For 9 crystals that contain molybdenum, the minimum direct gaps were calculated with r2SCAN+rVV10 in VASP 6.6.1, and the results are collected in the following table. The geometries had been obtained in advance by relaxation with r2SCAN. No calculation enters the mean atomic mass, which is fixed by the formula of each crystal.

```
crystal    structure  minimum direct gap (eV)  mean atomic mass (u)
CaMoO4        I4_1/a                      3.8                 33.34
MgCdMo2O8         P2                      2.8                 38.05
MgZnMo2O8         P2                      2.7                 34.13
AlAgMo2O8       P2/c                      2.1                 37.90
Hf2WMoO10         Pm                      1.5                 56.91
HfMoN2O2        C2/m                      1.3                 55.74
W3MoO12         Pmmm                      0.6                 52.47
W3MoO12         Pmm2                      0.6                 52.47
MoSnS4           I-4                      0.3                 57.15
```

Of all entries, the minimum direct gap of CaMoO4 is the largest, with 3.8 eV. The minimum direct gap of MoSnS4 is the smallest, with 0.3 eV. Crystals with a larger minimum direct gap tend to have a lower mean atomic mass. The tendency does not hold for Hf2WMoO10 and W3MoO12 (Pmmm). Here Hf2WMoO10 has the larger minimum direct gap (1.5 eV, against 0.6 eV for W3MoO12 (Pmmm)), but its mean atomic mass, 56.91 u, is higher than the 52.47 u found for W3MoO12 (Pmmm). It should be kept in mind that these calculations say nothing about whether all of the crystals can be made. Some of them exist only on paper.